The following table gathers the work function and density of states near the Fermi level of 12 sheets that contain selenium. All values come from calculations with LDA, carried out in GPAW. Before these calculations were made, the crystal structures had been relaxed with a different method, r2SCAN+D3(BJ).

| crystal | form | work function (eV) | DOS within 0.2 eV of the Fermi level (states/eV per atom) |
|---|---|---|---|
| NbSe2 | single layer | 5.9 | 0.918 |
| V2Se | 3 layers | 4.3 | 0.836 |
| VSe2 | 2 layers | 5.4 | 0.811 |
| TiNbSe | single layer | 4.6 | 0.641 |
| NbMoSe4 | 2 layers | 5.9 | 0.626 |
| VSnSe4 | 2 layers | 5.7 | 0.618 |
| TaSe2 | single layer | 4.9 | 0.615 |
| NbWSe4 | 2 layers | 5.7 | 0.523 |
| HfWSe4 | 2 layers | 5.8 | 0.519 |
| ZrTaSn2Se8 | single layer | 5.7 | 0.210 |
| Zr2TiSe6 | 2 layers | 5.6 | 0.148 |
| Ta2PdSe6 | 2 layers | 5.4 | 0.145 |

Of the crystals in the table, NbSe2 has the highest density of states near the Fermi level, 0.918 states/eV per atom, and Ta2PdSe6 the lowest, 0.145 states/eV per atom. The density of states near the Fermi level does not appear to follow the work function in any clear way across this table.